### Minimum optical phonon frequency, mean nearest-neighbour distance and maximum zone-centre phonon frequency without LO shift computed for crystals of three elements

The minimum optical phonon frequency, mean nearest-neighbour distance and maximum zone-centre phonon frequency without LO shift of 10 crystals of three elements are given in the table. All of them were obtained from calculations with revPBE in VASP 6.6.1.

| crystal | structure | min. optical phonon at Γ (cm⁻¹) | mean nearest-neighbour distance (Å) | max. phonon at Γ, no LO shift (cm⁻¹) |
|---|---|---|---|---|
| GaAl3N4 | Pm-3m | 216.36 | 2.072 | 653 |
| LiNbO3 | cubic perovskite | -253.16 | 2.149 | 519 |
| KNbO3 | cubic perovskite | -271.43 | 2.192 | 454 |
| AgNbO3 | cubic perovskite | -233.45 | 2.172 | 453 |
| Li4BrCl3 | Cmmm | 73.77 | 2.648 | 378 |
| Si2Ge3Sn | I-4m2 | 61.63 | 2.503 | 370 |
| Al2SbAs | P-4m2 | 81.00 | 2.574 | 344 |
| KZnP | P6_3/mmc | 48.79 | 2.776 | 295 |
| TaCo2Rh | P4/mmm | 129.16 | 2.644 | 242 |
| TaCo2Ir | P4/mmm | 120.00 | 2.655 | 228 |

Of the crystals in the table, KZnP has the largest mean nearest-neighbour distance (2.776 Å) and GaAl3N4 the smallest mean nearest-neighbour distance (2.072 Å). There is a tendency for a larger mean nearest-neighbour distance to go with a lower maximum zone-centre phonon frequency without LO shift. It is a tendency, not a strict rule. An example that does not fit is Li4BrCl3, whose mean nearest-neighbour distance of 2.648 Å is larger than the 2.574 Å of Al2SbAs, while its maximum zone-centre phonon frequency without LO shift, at 378 cm⁻¹, is higher than the 344 cm⁻¹ of Al2SbAs. When you read the phonon frequencies below, look out for negative values. They stand for imaginary frequencies, and they tell us that the structure is not stable as it is.